## Calculated band gap and volume per atom of crystals of four elements

This page collects calculated band gap and volume per atom for 9 crystals of four elements. The calculations used PBE+D3(BJ) as implemented in CP2K 2026.2. Only the mean atomic mass is not a calculated value. It is derived from the formula.

| crystal | band gap (eV) | volume per atom (Å³) | mean atomic mass (u) |
|---|---|---|---|
| CsKH2F4 (I422) | 6.499 | 16.89 | 31 |
| Li2MgGeO4 (C2/m) | 3.266 | 8.96 | 22 |
| CsPbIF2 (Pmmm) | 2.934 | 31.41 | 101 |
| KNa2CuO2 (I4mm) | 1.715 | 16.85 | 30 |
| Al3InAs3P (Pm) | 1.252 | 23.44 | 56 |
| MgAlSe2I (P2/m) | 0.949 | 27.21 | 67 |
| Al4SbPS3 (P-6m2) | 0.000 | 20.44 | 40 |
| In5SbAs2P2 (Imm2) | 0.000 | 28.75 | 91 |
| AlB5PN5 (Cm) | 0.000 | 11.91 | 15 |

Across the table the volume per atom ranges from 8.96 Å³ for Li2MgGeO4 to 31.41 Å³ for CsPbIF2. The mean atomic mass and the volume per atom tend to rise together: where the mean atomic mass is higher, the volume per atom is usually larger. Li2MgGeO4 and AlB5PN5 break the pattern. Li2MgGeO4 has the higher mean atomic mass, 22 u to 15 u, but its volume per atom is smaller, 8.96 Å³ to 11.91 Å³. A calculated structure is not proof that a crystal can be made. Several of the crystals here are known only from calculations.